Table of electron affinity and minimum direct gap for films that contain carbon

The table lists electron affinity and minimum direct gap for 11 films that contain carbon, calculated at the LDA level with CP2K. Structures used here come from an earlier relaxation with PBE.

```
crystal,crystal structure,film,electron affinity (eV),minimum direct gap (eV)
CO2(100),P4_12_12,4.1 Å,3.72,4.760
SiC(110),zinc blende,"15.5 Å, H-capped",3.32,1.730
Si2GeC(010),Cm,3.4 Å,4.16,1.027
TiSiC2(10-10),P6_3mc,5.6 Å,4.46,0.972
SiPbC2(11-20),P3m1,3.4 Å,4.46,0.736
Si3GeC2(100),Imm2,9.7 Å,4.83,0.676
Si3C(11-20),P3m1,6.8 Å,4.63,0.532
LaB5C(110),P4mm,5.9 Å,4.84,0.446
Si3Ge5C2(010),Cm,7.3 Å,4.53,0.422
Si3PbC4(11-20),P3m1,8.1 Å,4.19,0.289
Si3SnC4(11-20),P3m1,8.1 Å,4.90,0.282
```

In general, the electron affinity is smaller where the minimum direct gap is larger. The tendency does not hold for Si3GeC2(100) and Si3PbC4(11-20). With a larger minimum direct gap (0.676 eV against 0.289 eV), Si3GeC2(100) still has a larger electron affinity (4.83 eV against 4.19 eV). The electron affinities span 3.32 eV (SiC(110)) to 4.90 eV (Si3SnC4(11-20)).